Using ABINIT with LDA, we computed the minimum direct gap, electronic permittivity and maximum zone-centre phonon frequency without LO shift of 6 crystals of two elements. The table summarizes the results. No calculation is needed for the mean atomic mass, which the formula fixes.

```
crystal,structure,minimum direct gap (eV),electronic relative permittivity,mean atomic mass (u),"max. phonon at Γ, no LO shift (cm⁻¹)"
TiO2,P4_2/mnm,1.885,7.8,26.6,819.0
AlP,wurtzite,2.346,8.4,29.0,439.8
LiCl,rock salt,6.598,3.2,21.2,229.0
LiBr,rock salt,5.151,3.7,43.4,196.4
CsCl,CsCl type,4.995,3.2,84.2,111.2
RbBr,CsCl type,4.267,3.2,82.7,88.8
```

Of all entries, TiO2 has the highest maximum zone-centre phonon frequency without LO shift, at 819.0 cm⁻¹, and RbBr the lowest, at 88.8 cm⁻¹. Broadly, a higher maximum zone-centre phonon frequency without LO shift goes with a lower mean atomic mass in this set. TiO2 runs against this trend: its maximum zone-centre phonon frequency without LO shift is higher than that of LiCl (819.0 cm⁻¹ against 229.0 cm⁻¹), yet its mean atomic mass, at 26.6 u, is higher than the 21.2 u of LiCl.